Using PBE+D3(BJ) as implemented in VASP, the density of states near the Fermi level, volume per atom and formation energy of 15 crystals that contain selenium were calculated. The results are shown below.

```
crystal     structure  DOS within 0.2 eV of the Fermi level (states/eV per atom)  volume per atom (Å³)  formation energy (eV/atom)
Hf2TaSe4S2         Cm                                                       0.30                 22.19                       -1.25
ZrTiSe4          P2/m                                                       0.22                 22.35                       -1.21
ScAgSeO          Pmm2                                                       0.23                 25.93                       -1.17
AlAuSeO           R3m                                                       0.28                 16.64                       -1.08
TiVSeS3          P3m1                                                       0.39                 18.05                       -1.03
NbWSe2S2         P3m1                                                       0.47                 19.22                       -0.86
Ta2PdSe2S4         Cm                                                       0.15                 19.59                       -0.85
VAlSe4           P2/m                                                       0.45                 20.21                       -0.60
TiPdMoSe6          Cm                                                       0.25                 20.11                       -0.60
AlInTeSe2         R3m                                                       0.26                 24.55                       -0.48
TaBiSe4         P-6m2                                                       0.75                 24.16                       -0.32
GaAgSeS         P-6m2                                                       0.42                 23.62                       -0.10
PtReSe2S2        P3m1                                                       0.78                 18.56                       -0.06
W2Se           P4/nmm                                                       0.56                 17.22                        0.06
AsHSe3            R-3                                                       0.49                 17.80                        0.23
```

The formation energy is highest for AsHSe3 and lowest for Hf2TaSe4S2, with values of 0.23 eV/atom and -1.25 eV/atom. Where the density of states near the Fermi level is higher, the formation energy is mostly higher as well. Hf2TaSe4S2 goes against this trend. Its density of states near the Fermi level is higher than that of Ta2PdSe2S4, 0.30 states/eV per atom against 0.15 states/eV per atom. Yet its formation energy is lower, -1.25 eV/atom against -0.85 eV/atom. The tendency is broken again by NbWSe2S2 and AlInTeSe2. With 0.47 states/eV per atom, the density of states near the Fermi level of NbWSe2S2 is higher than the 0.26 states/eV per atom of AlInTeSe2, whereas its formation energy is lower, at -0.86 eV/atom compared with -0.48 eV/atom.